The table below lists the substitution energy and maximum gap near the Fermi level of 11 fluorine-doped crystals that contain oxygen. All values were calculated with r2SCAN in VASP 6.6.1.

```
crystal	crystal structure	defect	substitution energy (eV)	max. gap near the Fermi level (eV)
MnHO2	P2_1/c	F-doped, cell of 32 atoms	-0.365	0.6
Cu2GeO4	I4_1/amd	F-doped, cell of 28 atoms	-0.401	0.7
MgSb2O6	P4_2/mnm	F-doped, cell of 36 atoms	0.349	1.6
TaNO	P2_1/c	F-doped, cell of 24 atoms	0.705	2.2
BaTiO3	R3m	F-doped, cell of 35 atoms	-0.662	2.3
Ga2O3	C2/m	F-doped, cell of 30 atoms	1.103	2.7
NaLiNb2O6	R3	F-doped, cell of 40 atoms	0.115	3.1
MgZnGe2O6	R3	F-doped, cell of 40 atoms	1.612	3.4
K6Si2O7	P2_1/c	F-doped, cell of 30 atoms	1.541	3.5
LiGaO2	R-3m	F-doped, cell of 28 atoms	2.099	4.2
HfO2	Pbca	F-doped, cell of 48 atoms	2.321	4.5
```

The maximum gap near the Fermi level ranges from 0.6 eV for F-doped MnHO2 to 4.5 eV for F-doped HfO2. The maximum gap near the Fermi level and the substitution energy tend to increase together. The tendency does not hold for F-doped BaTiO3 and F-doped MnHO2. Of the two, F-doped BaTiO3 has the larger maximum gap near the Fermi level, at 2.3 eV compared with 0.6 eV. Its substitution energy, however, is lower: -0.662 eV compared with -0.365 eV.